**Summary of maximum zone-centre phonon frequency without LO shift, minimum optical phonon frequency and formation energy for crystals of space group Amm2 that contain tin**

Below are the maximum zone-centre phonon frequency without LO shift, minimum optical phonon frequency and formation energy of 7 crystals of space group Amm2 that contain tin. All values were calculated with PBE in GPAW.

\begin{tabular}{lrrr}
\hline
crystal & max. phonon at Γ, no LO shift (cm⁻¹) & min. optical phonon at Γ (cm⁻¹) & formation energy (eV/atom) \\
\hline
Ge7Sn & 268.24 & 45 & 0.0329 \\
Si3Ge4Sn & 385.99 & 44 & 0.0733 \\
SnPbO3 & 607.11 & -59 & -1.3584 \\
GeSnO3 & 666.88 & -219 & -1.2244 \\
ZrTiSn2O6 & 690.73 & -105 & -2.3400 \\
TiSnPb2O6 & 751.79 & 27 & -1.8175 \\
Ca2TiSnO6 & 789.71 & -33 & -2.5839 \\
\hline
\end{tabular}

- Of all entries, the formation energy was highest for Si3Ge4Sn (0.0733 eV/atom) and lowest for Ca2TiSnO6 (−2.5839 eV/atom).
- A higher formation energy tended to go with a lower maximum zone-centre phonon frequency without LO shift.
- This did not hold for Si3Ge4Sn and Ge7Sn. Si3Ge4Sn had a higher formation energy (0.0733 eV/atom, against 0.0329 eV/atom for Ge7Sn), and yet its maximum zone-centre phonon frequency without LO shift was higher: 385.99 cm⁻¹ against 268.24 cm⁻¹.

Where the table showed a negative phonon frequency, this stood for an imaginary frequency, and the structure was therefore not stable in this form.